This table lists electron affinity, ionisation energy and band gap for 13 films that contain germanium, all calculated with PBE0@PBE in GPAW 26.7.0. All structures had already been relaxed with r2SCAN before these calculations.

```
crystal         crystal structure              film  electron affinity (eV)  ionisation energy (eV)  band gap (eV)
SiGeO4(110)                C222_1            15.0 Å                   2.966                    10.0            7.0
GeO2(0001)                 P3_221             9.5 Å                   3.687                    10.0            6.3
Ge2N2O(110)                Cmc2_1             9.8 Å                   3.632                     7.9            4.2
Ge3N4(0001)                P6_3/m             4.6 Å                   5.036                     7.3            2.3
MgGeO2(001)                  Pnma             5.0 Å                   2.327                     7.1            4.8
Ge6TeSe5(010)                  Cm             5.9 Å                   3.721                     5.8            2.1
GeSnSeS(11-20)                R3m             6.0 Å                   3.689                     5.6            1.9
Si5Ge(100)                   Imm2   7.8 Å, H-capped                   2.860                     5.4            2.6
ZrGeTe4(110)               Cmc2_1             7.7 Å                   3.739                     5.4            1.6
SiGe(110)             zinc blende   5.9 Å, H-capped                   2.557                     5.4            2.8
Si2Ge3Sn(010)                Imm2   6.1 Å, H-capped                   2.592                     4.9            2.3
SiGe5(010)                   Imm2  18.2 Å, H-capped                   3.069                     4.9            1.8
CaGaGeH(11-20)               P3m1             6.2 Å                   3.183                     4.6            1.4
```

The largest band gap in the table belongs to SiGeO4(110), at 7.0 eV, and the smallest to CaGaGeH(11-20), at 1.4 eV. In most cases, a crystal with a larger band gap also has a higher ionisation energy.

One exception is Si5Ge(100) against Ge6TeSe5(010): Si5Ge(100) has the larger band gap (2.6 eV versus 2.1 eV), but its ionisation energy is lower, 5.4 eV versus 5.8 eV. There's a further exception with Ge3N4(0001) and SiGe(110). The band gap of SiGe(110) (2.8 eV) is larger than that of Ge3N4(0001) (2.3 eV), and yet the ionisation energy of SiGe(110), 5.4 eV, is lower than that of Ge3N4(0001), 7.3 eV. If you split off the 4 crystals that contain oxygen, their average band gap is 5.6 eV, compared with 2.1 eV for the others.